### Volume per atom, density and formation energy of crystals that contain cobalt

For 9 crystals that contain cobalt, the volume per atom, density and formation energy were calculated with PW91, using VASP 6.6.1. The results are gathered in the table below. We should keep in mind that the mean atomic mass is taken from the formula. It is not a calculated result.

\begin{tabular}{lrrrrr}
\hline
crystal & structure & mean atomic mass (u) & volume per atom (Å³) & density (g/cm³) & formation energy (eV/atom) \\
\hline
CoCu5Sn6 & R-3 & 90.74 & 18.9 & 7.971 & -0.04 \\
Zr3CoRuWSi3 & Pm & 77.97 & 16.0 & 8.102 & -0.78 \\
CoPt2Si6 & Immm & 68.62 & 15.2 & 7.514 & -0.44 \\
HfAl8Co4 & I4/mmm & 48.47 & 13.8 & 5.836 & -0.51 \\
TiAl8Co4 & I4/mmm & 38.42 & 13.6 & 4.681 & -0.48 \\
CoPd & R-3m & 82.68 & 13.4 & 10.252 & 0.11 \\
TaAlCo2 & P4/mmm & 81.45 & 13.2 & 10.216 & -0.36 \\
V3Co & Pm-3n & 52.94 & 12.6 & 7.003 & -0.21 \\
Co3Pd & P4/mmm & 70.80 & 12.1 & 9.713 & 0.06 \\
\hline
\end{tabular}

Crystals with a higher density tend to have a higher mean atomic mass as well. We should not read too much into this tendency. For TaAlCo2 the density is 10.216 g/cm³ and for CoCu5Sn6 it is 7.971 g/cm³, so TaAlCo2 has the higher density. Its mean atomic mass, however, is lower, at 81.45 u against 90.74 u. The volume per atom of CoCu5Sn6 is 18.9 Å³, while that of TaAlCo2 is 13.2 Å³. Because density is mean atomic mass over volume per atom, this larger volume is what makes CoCu5Sn6 the less dense of the two, despite its heavier atoms. Among the crystals in the table, CoPd has the highest density (10.252 g/cm³), and TiAl8Co4 has the lowest density (4.681 g/cm³).